Numerical results for silicon-doped crystals: change in volume per atom and distance to the site's neighbours

Calculations with PET-OMat-S in UPET gave the change in volume per atom and distance to the site's neighbours of 13 silicon-doped crystals, which the table reports.

| crystal | crystal structure | defect | change in volume (%) | mean distance to neighbours (Å) |
|---|---|---|---|---|
| Li2PNO2 | Cmc2_1 | Si-doped, cell of 36 atoms | 1.997 | 1.6881 |
| Ba2TaAlO6 | P4/mmm | Si-doped, cell of 40 atoms | -0.141 | 1.8840 |
| NbAs | I4_1md | Si-doped, cell of 36 atoms | -0.170 | 2.6199 |
| AlCu | C2/m | Si-doped, cell of 30 atoms | -0.261 | 2.7102 |
| Zr5Ge3 | P6_3/mcm | Si-doped, cell of 32 atoms | -0.275 | 2.9477 |
| Al3Cu | C2/m | Si-doped, cell of 36 atoms | -0.295 | 2.7862 |
| AlInAsP | Pmm2 | Si-doped, cell of 32 atoms | -0.421 | 2.3704 |
| ZnAl6 | R-3m | Si-doped, cell of 28 atoms | -0.476 | 2.8253 |
| Ga2GeS | I-42d | Si-doped, cell of 32 atoms | -0.489 | 2.4089 |
| TaGe2 | P6_222 | Si-doped, cell of 27 atoms | -0.591 | 2.7792 |
| GaF3 | R-3c | Si-doped, cell of 32 atoms | -0.796 | 1.7268 |
| GaAlN2 | P3m1 | Si-doped, cell of 36 atoms | -1.438 | 1.7918 |
| SrLiSb | Pnma | Si-doped, cell of 24 atoms | -1.611 | 3.1710 |

Ordering the crystals by change in volume per atom gives no recognisable order in the distance to the site's neighbours. The change in volume per atom is largest for Si-doped Li2PNO2, at 1.997 %, and smallest for Si-doped SrLiSb, at -1.611 %.